For this exercise, the ionisation energy, electron affinity and band gap of 7 films that contain phosphorus were calculated with RPBE, using Quantum ESPRESSO, and collected in the table below. All crystal structures had been relaxed beforehand with PBE.

| crystal | crystal structure | film | ionisation energy (eV) | electron affinity (eV) | band gap (eV) |
|---|---|---|---|---|---|
| LiMgP(10-10) | P-62m | 5.7 Å | 3.85 | 3.4 | 0.5 |
| In3SbAsP(100) | Imm2 | 11.1 Å | 4.57 | 4.1 | 0.5 |
| Ga2SbP(110) | Pmn2_1 | 10.7 Å | 4.76 | 3.8 | 1.0 |
| InBP2(11-20) | R3m | 7.4 Å | 4.90 | 4.3 | 0.6 |
| Mg2PCl(11-20) | P3m1 | 11.9 Å | 4.93 | 3.2 | 1.7 |
| Al2GaAs2P(100) | I-4m2 | 8.0 Å | 5.22 | 4.0 | 1.2 |
| Al5As3P2(11-20) | R3m | 8.0 Å | 5.43 | 4.2 | 1.3 |

Nearly equal ionisation energies did not mean similar band gaps: InBP2(11-20) and Mg2PCl(11-20), at 4.90 eV and 4.93 eV, had band gaps of 0.6 eV and 1.7 eV. As a rule, though not without exceptions, the crystals with the higher ionisation energy were also those with the larger band gap. For InBP2(11-20) compared with Ga2SbP(110), the tendency was reversed. The ionisation energy was 4.90 eV against 4.76 eV, while the band gap was 0.6 eV against 1.0 eV, so InBP2(11-20) had the higher ionisation energy and still the smaller band gap.